Here you will find 8 crystals of space group Imma together with their maximum atomic spin moment and formation energy. Every value comes from a PBE+U calculation run in VASP.

| crystal | max. spin moment of an atom (μB) | formation energy (eV/atom) |
|---|---|---|
| EuAl3In | 6.7 | −0.220 |
| MnCrTl2F7 | 4.7 | −2.703 |
| CsMnInF6 | 4.7 | −2.981 |
| Mn2OF3 | 4.6 | −2.648 |
| CsCdFeF6 | 4.4 | −2.751 |
| MgCrAu2F7 | 2.9 | −2.332 |
| Na2MgNiF7 | 2.3 | −2.878 |
| MgVPtO4 | 1.9 | −1.943 |

The largest maximum atomic spin moment in this set belongs to EuAl3In (6.7 μB). The smallest belongs to MgVPtO4 (1.9 μB). In this table, maximum atomic spin moment and formation energy do not appear to be related in any clear way. Grouping the rows helps here: the crystals that contain magnesium, 3 in all, have a mean maximum atomic spin moment of 2.4 μB, and the others have a mean of 5.0 μB.

Calculations of this kind do not show whether all of these crystals can actually be made, and some of them exist only on paper.